# Calculated maximum shift of a host atom, outward shift of the neighbours and density of states near the Fermi level for point defects in crystals that contain molybdenum

Below are maximum shift of a host atom, outward shift of the neighbours and density of states near the Fermi level for 8 point defects in crystals that contain molybdenum. They come from calculations with GFN1-xTB, carried out in tblite 0.8.0.

```
crystal    crystal structure                                             defect  max. shift of a host atom (Å)  mean outward shift of neighbours (Å)  DOS within 0.4 eV of the Fermi level (states/eV per atom)
TaWMo2S8               P-6m2          S vacancy (site 4 of 4), cell of 35 atoms                           0.11                                 -0.09                                                       0.23
TaMo3Se8                   –  Se vacancy (site 2 of 4), sheet, cell of 35 atoms                           0.36                                 -0.19                                                       0.51
NbWMo2S8                P3m1          S vacancy (site 5 of 8), cell of 35 atoms                           0.15                                 -0.12                                                       0.30
NbMo3S8                 Pmm2          S vacancy (site 4 of 4), cell of 23 atoms                           0.15                                 -0.10                                                       0.41
TiWMo2Se8              P-6m2         Se vacancy (site 4 of 4), cell of 35 atoms                           0.22                                 -0.18                                                       0.34
TaW2MoS8               P-6m2          S vacancy (site 3 of 4), cell of 35 atoms                           0.12                                 -0.10                                                       0.24
VWMo2S8                   Cm   W-on-Mo antisite (site 1 of 2), cell of 24 atoms                           0.03                                 -0.02                                                       0.42
NbW2MoS8                Pmm2   Nb-on-W antisite (site 1 of 2), cell of 24 atoms                           0.09                                  0.03                                                       0.37
```

Of all entries, the Se vacancy in TaMo3Se8 shows the largest maximum shift of a host atom (0.36 Å) and the W-on-Mo antisite in VWMo2S8 the smallest (0.03 Å). Crystals with a larger maximum shift of a host atom tend to have a smaller outward shift of the neighbours, though not in every case. For the Nb-on-W antisite in NbW2MoS8 and the W-on-Mo antisite in VWMo2S8 the order is different: the Nb-on-W antisite in NbW2MoS8 has the larger maximum shift of a host atom (0.09 Å versus 0.03 Å), while its outward shift of the neighbours (0.03 Å) is larger than that of the W-on-Mo antisite in VWMo2S8 (-0.02 Å).